I used GPAW with SCAN to calculate the densities of states near the Fermi level of 10 crystals of three elements. The table collects the results. I had relaxed the crystal structures with PBE before these calculations. I did not calculate the mean atomic mass. It follows directly from the formula of each crystal.

<table>
<tr><th>crystal</th><th>structure</th><th>DOS within 0.2 eV of the Fermi level (states/eV per atom)</th><th>mean atomic mass (u)</th></tr>
<tr><td>Co4Ni3Mo</td><td>P-4m2</td><td>0.76</td><td>63.47</td></tr>
<tr><td>Co2PI</td><td>P-6m2</td><td>0.65</td><td>68.94</td></tr>
<tr><td>VRuO4</td><td>Cmmm</td><td>0.56</td><td>36.00</td></tr>
<tr><td>In6GeS</td><td>P-6m2</td><td>0.40</td><td>99.20</td></tr>
<tr><td>Al2NiPt</td><td>Pmn2_1</td><td>0.33</td><td>76.93</td></tr>
<tr><td>TaNb2C3</td><td>I4/mmm</td><td>0.29</td><td>67.13</td></tr>
<tr><td>InCu6Bi</td><td>Pmm2</td><td>0.28</td><td>88.13</td></tr>
<tr><td>Ni4Si3Ge</td><td>Pm</td><td>0.25</td><td>48.96</td></tr>
<tr><td>CoNiSi2</td><td>Pmm2</td><td>0.23</td><td>43.45</td></tr>
<tr><td>Pt2SiGe</td><td>Pmc2_1</td><td>0.23</td><td>122.72</td></tr>
</table>

I split the table into the 3 crystals that contain silicon and the others. The mean density of states near the Fermi level is 0.24 states/eV per atom for the first group and 0.47 states/eV per atom for the second. Knowing the density of states near the Fermi level of a crystal in this table tells little about its mean atomic mass.